Calculations with PET-OMAD-S, run in UPET, provide the mean nearest-neighbour distance, density and formation energy of the 14 crystals that contain molybdenum below. Unlike the other columns, the mean atomic mass follows directly from the formula, not from the calculations.

| crystal | mean atomic mass (u) | mean nearest-neighbour distance (Å) | density (g/cm³) | formation energy (eV/atom) |
|---|---|---|---|---|
| W4Mo (Fmmm) | 166.26 | 2.725 | 17.655 | -0.001 |
| W3Mo (P2/m) | 161.87 | 2.724 | 17.208 | -0.002 |
| NbW2Mo (C2/m) | 139.13 | 2.737 | 14.445 | -0.041 |
| WMo2Sn6 (C222) | 120.89 | 2.875 | 10.517 | 0.203 |
| InMo3Te3 (P6_3/m) | 112.21 | 2.834 | 7.546 | -0.210 |
| TaWMo10 (I4/mmm) | 110.36 | 2.713 | 11.807 | -0.041 |
| W3Mo3B2P2 (Amm2) | 92.29 | 2.282 | 12.165 | -0.300 |
| W5MoN6 (Pmm2) | 91.60 | 2.168 | 15.108 | -0.340 |
| Ti2TaVMo2 (Imm2) | 86.59 | 2.687 | 9.008 | 0.114 |
| TiMo2 (Fmmm) | 79.92 | 2.674 | 8.636 | -0.075 |
| WMoC2 (Imm2) | 75.95 | 2.185 | 12.314 | -0.234 |
| MoP (rock salt) | 63.46 | 2.450 | 7.167 | -0.053 |
| Nb2MoB6 (R-3m) | 38.51 | 1.978 | 7.154 | -0.629 |
| Al12Mo (Im-3) | 32.29 | 2.710 | 3.262 | -0.100 |

As a rule, the formation energy is higher where the mean nearest-neighbour distance is larger, with some exceptions. InMo3Te3 runs against this trend. Its mean nearest-neighbour distance is larger than that of Ti2TaVMo2 (2.834 Å against 2.687 Å), yet its formation energy is lower (-0.210 eV/atom against 0.114 eV/atom). WMo2Sn6 shows the highest formation energy in the table, at 0.203 eV/atom, while Nb2MoB6 shows the lowest formation energy, at -0.629 eV/atom.